Calculated Debye temperature, elastic constant C11, volume per atom and longitudinal speed of sound for crystals of three elements

This entry covers 7 crystals of three elements. Their Debye temperature, elastic constant C11, volume per atom and longitudinal speed of sound come from r2SCAN calculations run in the unnamed code.

| crystal | structure | elastic Debye temperature (K) | C11 (GPa) | volume per atom (Å³) | longitudinal speed of sound (km/s) |
|---|---|---|---|---|---|
| Mg3Te2Se | P3m1 | 214.1 | 64 | 31.16 | 4.074 |
| NiCu2Ag | P4/mmm | 328.7 | 197 | 12.60 | 4.809 |
| NaBiO3 | R3c | 419.9 | 197 | 13.16 | 5.229 |
| Zn2CdO3 | P6_3mc | 309.9 | 165 | 13.17 | 5.230 |
| CaClF | P4/nmm | 394.9 | 111 | 17.13 | 5.555 |
| VW2N3 | P-6m2 | 629.0 | 681 | 9.67 | 7.106 |
| MoSiC2 | P3m1 | 609.4 | 356 | 11.54 | 8.095 |

Of all the crystals listed, Mg3Te2Se comes out with the largest volume per atom (31.16 Å³), while VW2N3 has the smallest (9.67 Å³). A higher elastic constant C11 tends to come with a smaller volume per atom in this table.